# Band gaps for a set of crystals of space group R3m

In VASP, we ran r2SCANh calculations on 11 crystals of space group R3m. The table holds the resulting band gaps. The structures used here come from an earlier relaxation with PBEsol, not with the method of the present calculations. The mean atomic mass follows from the formula of each crystal, so it is not a calculated result.

| crystal | band gap (eV) | mean atomic mass (u) |
|---|---|---|
| HfTiPb2O6 | 3.852 | 73.7 |
| BaTiO3 | 3.508 | 46.6 |
| BaSrTi2O6 | 3.349 | 41.7 |
| ScZnInO4 | 3.181 | 41.3 |
| Al4AsP3 | 2.090 | 34.5 |
| HfSiC2 | 2.077 | 57.6 |
| TiSiC2 | 2.076 | 25.0 |
| LiAlSe2 | 1.934 | 48.0 |
| AlIn3Sb3As | 0.893 | 101.5 |
| Al4SbP3 | 0.882 | 40.3 |
| Al8SbAsP6 | 0.502 | 37.4 |

Of all crystals in the table, HfTiPb2O6 has the largest band gap (3.852 eV), and Al8SbAsP6 has the smallest band gap (0.502 eV). In this table, the band gap and the mean atomic mass show no clear relation. If you split the table into the 3 crystals that contain antimony and the rest, the mean band gap is 0.759 eV for the first group and 2.758 eV for the second.